The table below lists the formation energy, volume per atom, shear modulus and bulk modulus of 12 crystals of space group Imm2 that contain germanium, all calculated with PET-MAD-S 1.6 in UPET.

| crystal | formation energy (eV/atom) | volume per atom (Å³) | shear modulus (GPa) | bulk modulus (GPa) |
|---|---|---|---|---|
| GeSnC14 | 1.020 | 7.697 | 139.3 | 280 |
| W3Si5Ge | −0.223 | 13.613 | 167.4 | 197 |
| Hf3Ge3N8 | −0.857 | 11.809 | 92.3 | 182 |
| Ge2SnC3 | 0.511 | 13.241 | 126.0 | 163 |
| CaGe6N8 | −0.321 | 13.703 | 59.7 | 89 |
| GeSnPb2C2 | 0.958 | 21.683 | 39.2 | 71 |
| Si2Ge3Pb | 0.121 | 24.334 | 35.7 | 63 |
| GeSn4C | 0.508 | 25.859 | 23.9 | 60 |
| Ge4Sn | 0.030 | 25.352 | 32.0 | 55 |
| Ba2Si3Ge | −0.448 | 26.354 | 23.6 | 44 |
| Ba2SiGe3 | −0.542 | 27.405 | 25.0 | 42 |
| GeSn3Pb2 | 0.122 | 35.364 | 16.9 | 40 |

Crystals with a higher bulk modulus tend to have a higher shear modulus as well, though there are exceptions. Exceptions exist. For GeSnC14, the bulk modulus is 280 GPa and the shear modulus 139.3 GPa, for W3Si5Ge they are 197 GPa and 167.4 GPa, so the bulk modulus of GeSnC14 is higher while its shear modulus is lower. Of all entries, W3Si5Ge has the highest shear modulus at 167.4 GPa, and GeSn3Pb2 has the lowest shear modulus at 16.9 GPa. A mean shear modulus of 30.6 GPa applies to the 3 crystals that contain lead, against 76.6 GPa for all other entries.